Calculated values (PBE, VASP) of the mean nearest-neighbour distance and formation energy are tabulated for 13 crystals that contain germanium. The mean atomic mass is not a calculated result. It follows from the formula.

| crystal | structure | mean nearest-neighbour distance (Å) | mean atomic mass (u) | formation energy (eV/atom) |
|---|---|---|---|---|
| ZnCdGe2O6 | R3 | 1.9510 | 41.9 | -1.4776 |
| Si4GePb2C5 | Pm | 1.9811 | 55.0 | 0.5070 |
| GeSn5N8 | R-3m | 2.1035 | 55.6 | 0.2277 |
| Si3Ge2Sn3C4 | P3m1 | 2.1511 | 52.8 | 0.4446 |
| Ni8SiGe3 | P-6m2 | 2.3770 | 59.6 | -0.3318 |
| Si5Ge7 | P3m1 | 2.4200 | 54.1 | 0.0215 |
| Cr3Co3Ge2 | P-6m2 | 2.5130 | 59.8 | 0.0004 |
| CaCuGeSe3 | P-6 | 2.5591 | 68.9 | -0.5213 |
| HfSiGeTe6 | P2 | 2.6030 | 116.1 | 0.0255 |
| HfTaSiGe | Pmn2_1 | 2.6530 | 115.0 | -0.2921 |
| Ge2SnSe3 | I4/mmm | 2.7903 | 83.5 | -0.2667 |
| GeTe | Pnma | 2.8405 | 100.1 | -0.0757 |
| GeSnSb2Te4Se | Cm | 2.8562 | 113.8 | -0.1292 |

As a rule, the mean atomic mass rises with the mean nearest-neighbour distance in this table. An exception is GeTe: its mean nearest-neighbour distance is larger than that of HfSiGeTe6 (2.8405 Å against 2.6030 Å), yet its mean atomic mass is lower (100.1 u against 116.1 u). GeSnSb2Te4Se has the largest mean nearest-neighbour distance (2.8562 Å) and ZnCdGe2O6 the smallest mean nearest-neighbour distance (1.9510 Å).